# Table of band gap, density and mean nearest-neighbour distance for crystals that contain magnesium

The table lists the band gap, density and mean nearest-neighbour distance of 11 crystals that contain magnesium, calculated with PBEsol in VASP.

| crystal | structure | band gap (eV) | density (g/cm³) | mean nearest-neighbour distance (Å) |
|---|---|---|---|---|
| Ca3Mg5C16 | Fmmm | 1.7 | 2.106 | 1.60 |
| Mg3ZnO4 | Pmmm | 2.9 | 4.448 | 2.10 |
| MgNiTe2 | P-4m2 | 0.0 | 5.119 | 2.55 |
| Mg5Zn2Se7 | Immm | 0.2 | 4.846 | 2.68 |
| MgZn | P6_3/mmc | 0.0 | 4.266 | 2.74 |
| Mg2Cd3Ag3 | P-6m2 | 0.0 | 7.998 | 2.93 |
| MgCd2Pb | P6_3/mmc | 0.0 | 7.267 | 2.97 |
| Li3Mg5 | Im-3m | 0.0 | 1.434 | 2.99 |
| MgSn2PbTe4 | Imma | 0.0 | 6.648 | 3.08 |
| LuYMgAl | F-43m | 0.0 | 5.604 | 3.12 |
| Mg5Pb | P-62m | 0.0 | 3.887 | 3.19 |

- In most cases, where the band gap is larger, the mean nearest-neighbour distance is smaller.
- Mg3ZnO4 and Ca3Mg5C16 depart from this pattern. The band gap is larger for Mg3ZnO4 (2.9 eV) than for Ca3Mg5C16 (1.7 eV), yet the mean nearest-neighbour distance of Mg3ZnO4, at 2.10 Å, is larger than the 1.60 Å found for Ca3Mg5C16.
- The mean nearest-neighbour distance ranges from 1.60 Å for Ca3Mg5C16 to 3.19 Å for Mg5Pb.